**Effective hole mass, density and band gap across a set of crystals of four elements**

Each row of the table is one of 10 crystals of four elements, and the columns give the effective hole mass, density and band gap. These values were obtained by calculation with PBEsol in VASP.

```
crystal             hole mass (mₑ)  density (g/cm³)  band gap (eV)
LaYNb2O8 (C2)                 1.80              5.9           3.54
MgHfB2O6 (R-3)                2.09              5.5           4.93
Zn4CdSe3S2 (I-4m2)            0.26              5.1           1.19
Al2In2SbAs3 (Fmm2)            0.09              4.9           0.43
Ti3ZnCdO8 (R3m)               1.93              4.8           1.94
Al3GaSb3As (Cm)               0.13              4.5           0.38
Al6GaBN8 (F-43m)              0.65              3.7           3.09
Mg2ZnCdS4 (Cm)                0.50              3.3           2.08
Al3GaAsP3 (R3m)               0.29              3.2           1.28
BaCaLi2H6 (Fm-3m)             0.31              3.0           1.73
```

There is a tendency here, though not a strict law. A larger effective hole mass generally goes with a larger band gap. The trend breaks for Ti3ZnCdO8 and Al6GaBN8: Ti3ZnCdO8 has a larger effective hole mass (1.93 mₑ, against 0.65 mₑ for Al6GaBN8), but the band gap of Ti3ZnCdO8 is smaller, at 1.94 eV against 3.09 eV.